**Calculated substitution energy, distance to the site's neighbours and change in volume per atom of sulfur-doped crystals**

In this exercise we work with 8 sulfur-doped crystals, whose substitution energy, distance to the site's neighbours and change in volume per atom were computed at the LDA level in Quantum ESPRESSO.

\begin{tabular}{lrrrrr}
\hline
crystal & crystal structure & defect & substitution energy (eV) & mean distance to neighbours (Å) & change in volume (\%) \\
\hline
WMoB4 & R3m & S-doped, cell of 24 atoms & 2.0 & 2.04 & 2.6 \\
Al2AsP & P-4m2 & S-doped, cell of 32 atoms & -0.3 & 2.42 & -1.2 \\
Si3Ge3N8 & Pm & S-doped, cell of 28 atoms & 3.8 & 2.32 & 0.5 \\
TaNbP2 & Imm2 & S-doped, +0.5\% biaxial strain in the (010) plane, cell of 36 atoms & -0.5 & 2.50 & -0.2 \\
ScAlInN3 & P3m1 & S-doped, cell of 24 atoms & 2.5 & 2.34 & 4.9 \\
BaCaCl2F2 & P4mm & S-doped, cell of 24 atoms & 6.0 & 3.02 & 7.3 \\
HfSn3O8 & C2/m & S-doped, cell of 24 atoms & 4.1 & 2.35 & 3.7 \\
ZrHfCN & R3m & S-doped, cell of 28 atoms & -0.2 & 2.45 & 2.6 \\
\hline
\end{tabular}

- Substitution energy and change in volume per atom tend to move together here, a higher substitution energy mostly coming with a larger change in volume per atom.
- S-doped Si3Ge3N8 runs against this trend. Its substitution energy is higher than that of S-doped WMoB4 (3.8 eV against 2.0 eV), yet its change in volume per atom is smaller (0.5 % against 2.6 %).
- At the top of the range stands S-doped BaCaCl2F2, with a substitution energy of 6.0 eV. At the bottom stands S-doped TaNbP2, with -0.5 eV.

We treat the defects as neutral and take their energies for exchange of atoms with the pure elements.